### Crystals of space group Cmc2_1 that contain sulfur: density, lattice parameter c and mean nearest-neighbour distance

The following table contains calculated values: the density, lattice parameter c and mean nearest-neighbour distance of 9 crystals of space group Cmc2_1 that contain sulfur, obtained with PET-OMat-S+D3(BJ) in UPET. The mean atomic mass is included for reference. It is derived from the formula, not from the calculations.

| crystal | mean atomic mass (u) | density (g/cm³) | c (Å) | mean nearest-neighbour distance (Å) |
|---|---|---|---|---|
| CdHg2S3 | 102 | 6.561 | 6.8162 | 2.55 |
| Cd2HgS3 | 87 | 5.668 | 6.7862 | 2.54 |
| Na2Se2S | 47 | 3.444 | 6.7417 | 2.54 |
| Na2S3 | 28 | 2.335 | 6.6028 | 2.41 |
| ZnCd2S3 | 64 | 4.626 | 6.5613 | 2.40 |
| Zn2CdS3 | 57 | 4.429 | 6.3909 | 2.37 |
| In2S3 | 65 | 4.568 | 6.3747 | 2.49 |
| GaInS3 | 56 | 4.203 | 6.1607 | 2.34 |
| ScHS2 | 28 | 2.401 | 5.0771 | 1.95 |

CdHg2S3 shows the largest lattice parameter c in the table (6.8162 Å), while the smallest belongs to ScHS2 (5.0771 Å). In general, a larger lattice parameter c goes together with a larger mean nearest-neighbour distance. Not every pair follows this pattern. For ZnCd2S3 the lattice parameter c is 6.5613 Å and for In2S3 it is 6.3747 Å, so ZnCd2S3 has the larger lattice parameter c, yet the mean nearest-neighbour distance of ZnCd2S3, 2.40 Å, is smaller than the 2.49 Å of In2S3.